Memo on density and lattice parameter a of crystals of the WC type

The density and lattice parameter a of 6 crystals of the WC type are tabulated below. I obtained them from calculations with PBE+D3(BJ), carried out in CP2K. Mean atomic mass is fixed by the formula, so it is not a result of these calculations.

```json
[
  {"crystal": "InP", "density (g/cm³)": 5.691, "a (Å)": 3.772, "mean atomic mass (u)": 72.90},
  {"crystal": "SnP", "density (g/cm³)": 5.710, "a (Å)": 3.748, "mean atomic mass (u)": 74.84},
  {"crystal": "InN", "density (g/cm³)": 7.970, "a (Å)": 3.247, "mean atomic mass (u)": 64.41},
  {"crystal": "LiMg", "density (g/cm³)": 1.280, "a (Å)": 3.072, "mean atomic mass (u)": 15.62},
  {"crystal": "BP", "density (g/cm³)": 3.466, "a (Å)": 2.972, "mean atomic mass (u)": 20.89},
  {"crystal": "AlN", "density (g/cm³)": 3.878, "a (Å)": 2.812, "mean atomic mass (u)": 20.49}
]
```

InP has the largest lattice parameter a in the table, at 3.772 Å, and AlN the smallest lattice parameter a, at 2.812 Å. I see a tendency for the mean atomic mass to follow the lattice parameter a: where the lattice parameter a is larger, the mean atomic mass is mostly higher too. An example against the trend: InP has a larger lattice parameter a than SnP, 3.772 Å compared with 3.748 Å, and still a lower mean atomic mass, 72.90 u compared with 74.84 u. I split the table into the 3 crystals that contain phosphorus and the remainder. The mean lattice parameter a is 3.497 Å in the first group and 3.044 Å in the second.